## The maximum zone-centre phonon frequency without LO shift, volume per atom and density of selected crystals that contain barium, as calculated

For 10 crystals that contain barium, we report the maximum zone-centre phonon frequency without LO shift, volume per atom and density as obtained from calculations with MACE-MPA-0, run in MACE. Unlike the other columns, the mean atomic mass is not calculated in these runs. It is derived from the formula alone.

| crystal | max. phonon at Γ, no LO shift (cm⁻¹) | volume per atom (Å³) | density (g/cm³) | mean atomic mass (u) |
|---|---|---|---|---|
| Ba2TaBiS6 (Fm-3m) | 399 | 27.57 | 5.16 | 85.70 |
| BaSrHfSnO6 (Pmmm) | 728 | 14.37 | 7.15 | 61.81 |
| Ba6SiSnO10 (I-42m) | 819 | 18.43 | 5.66 | 62.82 |
| BaSc2HfO6 (P4/mmm) | 848 | 13.31 | 6.26 | 50.17 |
| BaHfSe2 (R3m) | 184 | 34.77 | 5.66 | 118.44 |
| Ba8Pb2AsP (Amm2) | 131 | 42.24 | 5.30 | 134.91 |
| Ba3ZrHf2O9 (Cmmm) | 741 | 15.05 | 7.38 | 66.95 |
| Ba2TaRuO6 (Fm-3m) | 721 | 13.83 | 7.84 | 65.27 |
| BaSrAs (Imm2) | 128 | 36.25 | 4.58 | 99.96 |
| BaZrAg2Te4 (Cmm2) | 219 | 35.96 | 5.51 | 119.34 |

The maximum zone-centre phonon frequency without LO shift is highest for BaSc2HfO6, with 848 cm⁻¹, and lowest for BaSrAs, with 128 cm⁻¹. A higher maximum zone-centre phonon frequency without LO shift mostly goes together with a lower mean atomic mass in this set, with some exceptions. Set against BaSrAs, BaZrAg2Te4 breaks the pattern: with 219 cm⁻¹ its maximum zone-centre phonon frequency without LO shift is higher than the 128 cm⁻¹ of BaSrAs, but with 119.34 u its mean atomic mass is higher than the 99.96 u of BaSrAs. The mean maximum zone-centre phonon frequency without LO shift is 771 cm⁻¹ among the 5 crystals that contain oxygen and 212 cm⁻¹ among the rest.